We calculated the substitution energy, change in volume per atom and distance to the site's neighbours of 14 silicon-doped crystals with SevenNet-l3i5, using SevenNet, and the results are listed below.

```
crystal     crystal structure                                                                defect  substitution energy (eV)  change in volume (%)  mean distance to neighbours (Å)
Ga3Sb2As                 Imm2                                            Si-doped, cell of 30 atoms                       0.9                  -0.5                             2.53
NbAl6Mo                P4/mmm                                            Si-doped, cell of 32 atoms                       0.0                  -0.3                             2.74
Li2PtSb                 F-43m                                            Si-doped, cell of 32 atoms                      -0.2                  -2.8                             2.52
GaFe                CsCl type                                            Si-doped, cell of 32 atoms                      -0.5                  -1.3                             2.42
GaCo                CsCl type                                            Si-doped, cell of 32 atoms                      -0.7                  -0.5                             2.42
GeSn                     P3m1                                            Si-doped, cell of 24 atoms                       0.2                  -0.8                             2.47
HgSb2O6                 P-31m                                            Si-doped, cell of 27 atoms                      -2.1                  -5.2                             1.82
Al6Sb3AsP2                 Cm                                            Si-doped, cell of 48 atoms                       1.4                   0.1                             2.51
GaTe                NiAs type                                            Si-doped, cell of 36 atoms                       0.9                  -0.2                             2.90
BPO4                      I-4                                            Si-doped, cell of 30 atoms                       0.8                   2.6                             1.63
Al2O3                    R-3c                                            Si-doped, cell of 40 atoms                       3.3                   0.1                             1.86
BaCu2AsP                 I4mm                                            Si-doped, cell of 25 atoms                       0.6                  -2.3                             2.41
AlGaIn2As4                R3m                                            Si-doped, cell of 32 atoms                       1.3                  -0.2                             2.47
GaInP2                 Pmn2_1  Si-doped, −2.25% biaxial strain in the (001) plane, cell of 32 atoms                       0.4                  -0.3                             2.29
```

Knowing the distance to the site's neighbours of one of these crystals tells you little about its substitution energy. The largest distance to the site's neighbours in the table belongs to Si-doped GaTe (2.90 Å). The smallest distance to the site's neighbours belongs to Si-doped BPO4 (1.63 Å).